## Calculated density and birefringence for crystals of space group P6_222

I calculated the density and birefringence of 7 crystals of space group P6_222 with PBEsol, using Quantum ESPRESSO, and the values are collected in the table below.

| crystal | density (g/cm³) | birefringence, extraordinary less ordinary index |
|---|---|---|
| MgF2 | 1.6 | 0.0024 |
| BeF2 | 2.1 | 0.0023 |
| TiO2 | 2.2 | 0.0355 |
| SiO2 | 2.4 | 0.0065 |
| ZnF2 | 2.6 | 0.0060 |
| CdF2 | 2.6 | 0.0079 |
| CO2 | 3.0 | -0.0027 |

Density and birefringence don't seem to be connected here in any obvious way.